Results for crystals that contain molybdenum: minimum direct gaps

For 10 crystals that contain molybdenum, the minimum direct gaps were computed with FLEUR using LDA. The values are collected in the table below. Relaxation of the crystal structures had been carried out with rev-vdW-DF2 before the present calculations. Unlike the other columns, the mean atomic mass requires no calculation, since it is fixed by the formula.

| crystal | structure | mean atomic mass (u) | minimum direct gap (eV) |
|---|---|---|---|
| WMoS4 | P-6m2 | 68.01 | 1.508 |
| WMoSe4 | P-3m1 | 99.28 | 1.276 |
| WMoSe4 | Pmma | 99.28 | 1.095 |
| W3MoSe7S | P3m1 | 102.69 | 1.155 |
| Mo2Te3Se | P2_1/m | 108.95 | 0.857 |
| MoTe2 | R3m | 117.05 | 1.101 |
| W2Mo2Te5Se3 | P3m1 | 119.54 | 0.714 |
| WMoTe4 | C2/m | 131.70 | 0.942 |
| WMoTe4 | Pmmn | 131.70 | 0.808 |
| WMoTe4 | P-3m1 | 131.70 | 0.915 |

The table shows a general tendency for the minimum direct gap to decrease with increasing mean atomic mass, even if individual crystals depart from it. Counter to this trend, the mean atomic mass of WMoTe4 (C2/m) (131.70 u) is higher than that of Mo2Te3Se (108.95 u), and yet the minimum direct gap of WMoTe4 (C2/m) (0.942 eV) is larger than that of Mo2Te3Se (0.857 eV). The 6 crystals that contain tellurium have a mean minimum direct gap of 0.889 eV, compared with 1.258 eV for the rest.